# Point defects in crystals that contain lithium: maximum shift of a host atom, outward shift of the neighbours and defect formation energy

The table below lists the maximum shift of a host atom, outward shift of the neighbours and defect formation energy of 13 point defects in crystals that contain lithium, which we calculate with MACE-MPA-0 in MACE.

| crystal | crystal structure | defect | max. shift of a host atom (Å) | mean outward shift of neighbours (Å) | defect formation energy (eV) |
|---|---|---|---|---|---|
| Li4SiO4 | P-1 | O vacancy (site 2 of 4), cell of 53 atoms | 0.24 | −0.106 | 6.153 |
| Li2Mg4NiPt | R-3m | Li vacancy, cell of 31 atoms | 0.13 | −0.108 | 0.503 |
| LiInTe2 | I-42d | Te vacancy, cell of 31 atoms | 0.76 | −0.138 | 1.966 |
| NaLiPt4 | F-43m | Pt-on-Li antisite, cell of 24 atoms | 0.02 | −0.012 | 2.372 |
| LiYAlSi2 | Imm2 | Al vacancy, cell of 34 atoms | 0.07 | −0.065 | 1.347 |
| SrLi4 | P6_3/mmc | Li vacancy (next to 12 Li), cell of 29 atoms | 0.31 | −0.082 | 0.330 |
| Li3Pb | Fm-3m | Li vacancy (next to 8 Li), cell of 31 atoms | 0.14 | −0.138 | 0.537 |
| Li16Nb2N8O | R-3 | Li vacancy (next to 6 Li, 3 N and 1 O), cell of 26 atoms | 0.27 | −0.078 | 1.551 |
| Li2Zn2GaSb | Pm | Ga-on-Sb antisite (next to 6 Li and 5 Zn), cell of 36 atoms | 0.23 | −0.110 | 0.293 |
| Li6ZnO4 | P4_2/nmc | Zn-on-Li antisite (site 2 of 2), cell of 44 atoms | 0.10 | −0.010 | 1.674 |
| Li3Al2GaO6 | C2/m | Li vacancy (site 1 of 2), cell of 47 atoms | 0.13 | 0.055 | 3.536 |
| LiCrSeS | R3m | S-on-Se antisite, cell of 28 atoms | 0.07 | −0.055 | −0.251 |
| Li | R-3m | Li vacancy (site 2 of 2), cell of 47 atoms | 0.05 | −0.029 | 0.590 |

On the whole, the maximum shift of a host atom falls as the outward shift of the neighbours rises, with some exceptions. The tendency does not hold for the Li vacancy in SrLi4 and the Li vacancy in Li3Pb. With −0.082 Å against −0.138 Å, the Li vacancy in SrLi4 has the larger outward shift of the neighbours, yet its maximum shift of a host atom is larger: 0.31 Å against 0.14 Å.

The energies given are for neutral defects whose atoms are exchanged with the pure elements.